## Calculated estimated Vickers hardness, elastic constant C44 and longitudinal speed of sound for crystals that contain indium

For this part of the report we calculated the estimated Vickers hardness, elastic constant C44 and longitudinal speed of sound of 9 crystals that contain indium using PBE in VASP, and the results are collected in the table.

| crystal | structure | estimated Vickers hardness (GPa) | C44 (GPa) | longitudinal speed of sound (km/s) |
|---|---|---|---|---|
| In2AsN | P-4m2 | 3.8 | 33.9 | 4.2 |
| InAs | Pa-3 | 3.8 | 25.2 | 3.7 |
| GaInP2 | P-4m2 | 5.9 | 50.0 | 5.2 |
| Ga3InN4 | P3m1 | 12.7 | 69.8 | 6.6 |
| In4AsP3 | P-43m | 4.5 | 38.9 | 4.5 |
| InB3N4 | P-43m | 21.4 | 147.8 | 9.3 |
| In5AsP4 | I-4m2 | 4.5 | 39.3 | 4.5 |
| AlIn4As3P2 | R3m | 4.4 | 25.8 | 4.5 |
| InSb | wurtzite | 2.9 | 15.7 | 3.4 |

Crystals with a higher longitudinal speed of sound mostly also have a higher estimated Vickers hardness. The 3 crystals that contain nitrogen have a mean estimated Vickers hardness of 12.6 GPa, compared with 4.3 GPa for the others.